**Values of Debye temperature, density and maximum zone-centre phonon frequency without LO shift calculated for crystals of space group I4/mmm**

For 13 crystals of space group I4/mmm, the Debye temperature, density and maximum zone-centre phonon frequency without LO shift given below were calculated with PET-OMat-S in UPET 0.3.1.

```
crystal,elastic Debye temperature (K),density (g/cm³),"max. phonon at Γ, no LO shift (cm⁻¹)"
YNi2P2C,440.1,5.76,1110
InNi2Cu,348.1,9.24,241
K6SeS2,207.3,1.93,195
Ni2PdPt,339.6,13.14,238
Hf2RuN3,455.0,12.31,729
MgPb2Te2Se,184.1,6.73,258
V2W,268.1,11.06,265
ZrHf2TiN4,541.8,10.11,522
Co6W,433.1,10.98,245
K3Cd2Cl7,197.0,2.70,239
Ta3Nb2,161.2,13.25,184
CrCd2O4,387.4,6.69,649
Nb2Cr2C3,597.3,6.91,735
```

The lowest Debye temperature, 161.2 K, belongs to Ta3Nb2, and the highest, 597.3 K, to Nb2Cr2C3. Crystals with a higher maximum zone-centre phonon frequency without LO shift tend to have a higher Debye temperature as well. Compared with Ni2PdPt, MgPb2Te2Se has a higher maximum zone-centre phonon frequency without LO shift (258 cm⁻¹ against 238 cm⁻¹) but a lower Debye temperature (184.1 K against 339.6 K), contrary to the trend. YNi2P2C and ZrHf2TiN4 also break the trend: the maximum zone-centre phonon frequency without LO shift of YNi2P2C is higher, at 1110 cm⁻¹ compared with 522 cm⁻¹, yet its Debye temperature is lower, at 440.1 K compared with 541.8 K. Calculations of this kind do not show whether all of these crystals can be made, and some of them exist only on paper.